### Defect formation energy, maximum shift of a host atom and outward shift of the neighbours across point defects in crystals that contain boron

Below are defect formation energy, maximum shift of a host atom and outward shift of the neighbours of 12 point defects in crystals that contain boron. The values come from r2SCAN calculations run in VASP.

| crystal | crystal structure | defect | defect formation energy (eV) | max. shift of a host atom (Å) | mean outward shift of neighbours (Å) |
|---|---|---|---|---|---|
| AlBAs2 | I2_12_12_1 | B-on-As antisite (site 1 of 3), cell of 32 atoms | 2.58 | 0.376 | -0.23 |
| CaB6 | Pm-3m | B vacancy, cell of 55 atoms | 4.73 | 0.069 | 0.02 |
| AlBN2 | R3m | Al vacancy, cell of 63 atoms | 7.61 | 0.165 | 0.03 |
| In2BAsP2 | I-4m2 | In-on-As antisite, cell of 30 atoms | 2.04 | 0.253 | 0.12 |
| YB2 | P6/mmm | Y vacancy, cell of 23 atoms | 4.74 | 0.039 | 0.00 |
| B6PN5 | R3 | B-on-P antisite, cell of 48 atoms | 1.96 | 0.107 | -0.09 |
| B6P | R-3m | B vacancy (next to 6 B), cell of 27 atoms | 4.73 | 0.257 | 0.04 |
| AlInB2P4 | R3m | P vacancy (next to 1 Al and 3 B), cell of 31 atoms | 3.47 | 0.933 | 0.59 |
| Na3BN2 | P2_1/c | Na vacancy (4-fold site), cell of 23 atoms | 2.74 | 0.358 | 0.15 |
| BPO4 | I-4 | P-on-B antisite, cell of 30 atoms | 5.83 | 0.676 | 0.12 |
| Ni20Sn3B6 | Fm-3m | Ni vacancy (14-fold site), cell of 28 atoms | 1.03 | 0.118 | 0.04 |
| BAsO4 | I-4 | O vacancy, cell of 29 atoms | 2.58 | 0.436 | 0.43 |

Outward shift of the neighbours and maximum shift of a host atom tend to rise together: where outward shift of the neighbours is larger, maximum shift of a host atom is usually larger. The tendency does not hold for the Ni vacancy in Ni20Sn3B6 and the B-on-As antisite in AlBAs2. Despite a larger outward shift of the neighbours (0.04 Å against -0.23 Å), the Ni vacancy in Ni20Sn3B6 has a smaller maximum shift of a host atom, 0.118 Å against 0.376 Å. The largest outward shift of the neighbours in the table belongs to the P vacancy in AlInB2P4 (0.59 Å), the smallest to the B-on-As antisite in AlBAs2 (-0.23 Å). The defects are treated as neutral, with energies for atom exchange against the pure elements.